Each row is one of 10 crystals that contain zirconium. The columns give shear modulus and volume per atom. Every value was calculated with PET-MAD-S 1.6, using UPET.

```json
[
  {"crystal": "ZrTiSi2", "structure": "Pmc2_1", "shear modulus (GPa)": 91.3, "volume per atom (Å³)": 16.36},
  {"crystal": "ZrHf4CN4", "structure": "Imm2", "shear modulus (GPa)": 144.0, "volume per atom (Å³)": 11.94},
  {"crystal": "ZrSi3Ge4", "structure": "Pm", "shear modulus (GPa)": 34.4, "volume per atom (Å³)": 19.43},
  {"crystal": "K2ZrWS6", "structure": "P4/mmm", "shear modulus (GPa)": 41.4, "volume per atom (Å³)": 23.30},
  {"crystal": "ZrWC", "structure": "Pm", "shear modulus (GPa)": 111.9, "volume per atom (Å³)": 13.34},
  {"crystal": "Zr4HfV2N7", "structure": "Cm", "shear modulus (GPa)": 124.0, "volume per atom (Å³)": 11.17},
  {"crystal": "ZrC", "structure": "rock salt", "shear modulus (GPa)": 155.4, "volume per atom (Å³)": 13.18},
  {"crystal": "Zr3Hf3C2N4", "structure": "Amm2", "shear modulus (GPa)": 151.8, "volume per atom (Å³)": 12.20},
  {"crystal": "Zr10ZnCdPb6", "structure": "P-31m", "shear modulus (GPa)": 55.9, "volume per atom (Å³)": 22.46},
  {"crystal": "Zr2SiAs", "structure": "Pmn2_1", "shear modulus (GPa)": 49.2, "volume per atom (Å³)": 18.52}
]
```

For shear modulus, ZrC leads with 155.4 GPa. ZrSi3Ge4 comes last with 34.4 GPa. Sorting by shear modulus roughly reverses the order by volume per atom. The crystals with a higher shear modulus mostly show a smaller volume per atom. The trend fails for ZrC and Zr4HfV2N7. By shear modulus, ZrC is ahead: 155.4 GPa against 124.0 GPa. By volume per atom, the result is larger for ZrC: 13.18 Å³ against 11.17 Å³. A mean shear modulus of 140.8 GPa holds for the 4 crystals that contain carbon. The remaining ones average 66.0 GPa.